**Summary of distance to the site's neighbours and change in volume per atom for point defects in crystals that contain selenium**

Below are the distance to the site's neighbours and change in volume per atom of 10 point defects in crystals that contain selenium, as calculated using rev-vdW-DF2 in VASP 6.6.1.

```json
[
  {"crystal": "Ga2TeSe", "crystal structure": "P6_3mc", "defect": "As-doped, cell of 32 atoms", "mean distance to neighbours (Å)": 2.47, "change in volume (%)": -1.4},
  {"crystal": "NbMoTeSe3", "crystal structure": "P3m1", "defect": "As-doped, cell of 24 atoms", "mean distance to neighbours (Å)": 2.56, "change in volume (%)": -1.1},
  {"crystal": "HfTiSe4", "crystal structure": "P-3m1", "defect": "6.25% As", "mean distance to neighbours (Å)": 2.57, "change in volume (%)": -0.8},
  {"crystal": "Pt2TeSeS2", "crystal structure": "P3m1", "defect": "Cl-doped, cell of 24 atoms", "mean distance to neighbours (Å)": 2.57, "change in volume (%)": 0.1},
  {"crystal": "PtSeS", "crystal structure": "P3m1", "defect": "16.7% Sb", "mean distance to neighbours (Å)": 2.64, "change in volume (%)": 0.9},
  {"crystal": "PtSn2SeS5", "crystal structure": "P3m1", "defect": "12.5% Sb", "mean distance to neighbours (Å)": 2.70, "change in volume (%)": 0.7},
  {"crystal": "Pt2Se3S", "crystal structure": "Pm", "defect": "Sb-doped, cell of 24 atoms", "mean distance to neighbours (Å)": 2.70, "change in volume (%)": 3.4},
  {"crystal": "W4TeSe7", "crystal structure": "P3m1", "defect": "I-doped, cell of 36 atoms", "mean distance to neighbours (Å)": 2.81, "change in volume (%)": 0.8},
  {"crystal": "GaIn3Se4", "crystal structure": "P3m1", "defect": "6.25% I", "mean distance to neighbours (Å)": 2.98, "change in volume (%)": 1.8},
  {"crystal": "TiSnSeS3", "crystal structure": "P3m1", "defect": "16.7% Bi", "mean distance to neighbours (Å)": 3.07, "change in volume (%)": 4.4}
]
```

The data suggest that the change in volume per atom is generally larger for crystals with a larger distance to the site's neighbours. Compare PtSn2SeS5 with 12.5% Sb with PtSeS with 16.7% Sb: distance to the site's neighbours 2.70 Å against 2.64 Å, change in volume per atom 0.7 % against 0.9 %. Here the larger distance to the site's neighbours comes with a smaller change in volume per atom, contrary to the tendency. Splitting the table, the 4 crystals that contain tellurium give a mean distance to the site's neighbours of 2.60 Å and the others 2.78 Å. For distance to the site's neighbours, the extremes are TiSnSeS3 with 16.7% Bi at 3.07 Å and As-doped Ga2TeSe at 2.47 Å, the former being the largest and the latter the smallest in the table.